The following table gives work function and density of states near the Fermi level for 9 films with (11-20) faces. The values were obtained from AM05 calculations performed with SIESTA 5.4.2. The geometries were not optimised in these runs but taken from relaxations performed with PBE.

```
crystal          crystal structure                     film  work function (eV)  DOS within 0.2 eV of the Fermi level (states/eV per atom)
Al4CoAg(11-20)                R-3m                    8.3 Å               4.165                                                        0.5
CoRh(11-20)                   R-3m                    6.6 Å               4.110                                                        1.5
MoN(11-20)                P6_3/mmc                    5.7 Å               3.902                                                        0.6
NbMoN2(11-20)                P-6m2                    8.9 Å               3.842                                                        0.4
NbSiC2(11-20)                  R3m                    8.0 Å               3.775                                                        0.3
Zr3Hf2Ga(11-20)                  –  10 Å, Ga at the surface               3.273                                                        1.3
MgZr3Hf2(11-20)                  –  10 Å, Mg at the surface               2.696                                                        1.1
LiZr3Hf2(11-20)                  –  10 Å, Li at the surface               2.593                                                        1.1
Ba2ScAsC(11-20)              P-6m2                    6.3 Å               1.844                                                        0.7
```

In terms of work function, Al4CoAg(11-20) (4.165 eV) and Ba2ScAsC(11-20) (1.844 eV) mark the two ends of the range. No clear relation between density of states near the Fermi level and work function is evident in this table. Of the crystals listed, 3 contain hafnium. Their mean work function is 2.854 eV, while that of the others is 3.606 eV.